### Calculated mean nearest-neighbour distance and elastic constant C11 of crystals that contain lithium

The calculations cover 7 crystals that contain lithium. They were run with AM05 in VASP. The table collects the resulting mean nearest-neighbour distance and elastic constant C11. Mean atomic mass needs no calculation of the crystal. The formula fixes it.

| crystal | structure | mean atomic mass (u) | mean nearest-neighbour distance (Å) | C11 (GPa) |
|---|---|---|---|---|
| LiPd2Si | Heusler | 62.0 | 2.542 | 187 |
| LiPd2Ge | Heusler | 73.1 | 2.594 | 150 |
| LiPd2Pb | Heusler | 106.7 | 2.759 | 104 |
| LiAgF2 | P3m1 | 38.2 | 1.932 | 57 |
| KLi2Sb | Heusler | 43.7 | 3.102 | 56 |
| NaLiSe | half-Heusler | 36.3 | 2.800 | 53 |
| LiCu | CsCl type | 35.2 | 2.524 | 41 |

Crystals with a higher mean atomic mass mostly have a higher elastic constant C11 as well. This is a tendency, not a strict rule. An exception appears with LiPd2Pb and LiPd2Si. Of the two, LiPd2Pb has the higher mean atomic mass: 106.7 u versus 62.0 u. Its elastic constant C11, however, is lower: 104 GPa versus 187 GPa.

LiPd2Si has the highest elastic constant C11 here, 187 GPa. LiCu has the lowest, 41 GPa. Consider the 3 crystals that contain palladium. Their elastic constant C11 averages 147 GPa. For all other crystals, the average is 52 GPa.